Crystals of space group P3m1: densities of states near the Fermi level

The table lists the densities of states near the Fermi level of 6 crystals of space group P3m1, calculated with revPBE in FLEUR MaX-R8.1. Before the calculations, the structures were relaxed using PBE+D3(BJ). Mean atomic masses are taken from the formulae, not from the calculations.

```
crystal	DOS within 0.2 eV of the Fermi level (states/eV per atom)	mean atomic mass (u)
TaReSe2S2	0.761	98.20
ReSnSe2S2	0.454	87.83
ReMoSe2S2	0.480	84.04
NbReSe2S2	0.789	83.53
MoSnSe3S	0.177	80.61
NbMoSe3S	0.486	76.30
```

The highest density of states near the Fermi level belongs to NbReSe2S2 and the lowest density of states near the Fermi level to MoSnSe3S. No clear link between the density of states near the Fermi level and the mean atomic mass appears in these data. Crystals that contain molybdenum (3 in the table) average 0.381 states/eV per atom in density of states near the Fermi level, and the rest 0.668 states/eV per atom. Some of these crystals exist only on paper, and calculations like these do not show which of them can be made.